Density and mean nearest-neighbour distance of crystals that contain silicon

All values in the following table come from PET-MAD-S 1.6 calculations in UPET 0.3.1 and give the density and mean nearest-neighbour distance of 8 crystals that contain silicon.

```
crystal   structure  density (g/cm³)  mean nearest-neighbour distance (Å)
Si2C          P-3m1              2.9                               1.9427
CoNiSi4        C2/m              5.0                               2.2913
SiSn3C          R3m              5.7                               2.3203
WMo3Si8        Immm              7.3                               2.5755
TiSiC2         P3m1              3.5                               1.9199
LaTiSi2      Pmn2_1              5.2                               2.6366
Hf2TiSi3      P-3m1              7.6                               2.5946
CdPdSi         Fmmm              8.0                               2.6443
```

The highest density in the table belongs to CdPdSi (8.0 g/cm³), and the lowest to Si2C (2.9 g/cm³). As a rule of thumb for this table, a higher density goes along with a larger mean nearest-neighbour distance, though not in every case. The tendency does not hold for WMo3Si8 and LaTiSi2. Although the density of WMo3Si8 is higher (7.3 g/cm³ against 5.2 g/cm³), its mean nearest-neighbour distance is smaller than that of LaTiSi2 (2.5755 Å against 2.6366 Å). The 3 crystals that contain carbon have a mean density of 4.0 g/cm³, while the others average 6.6 g/cm³.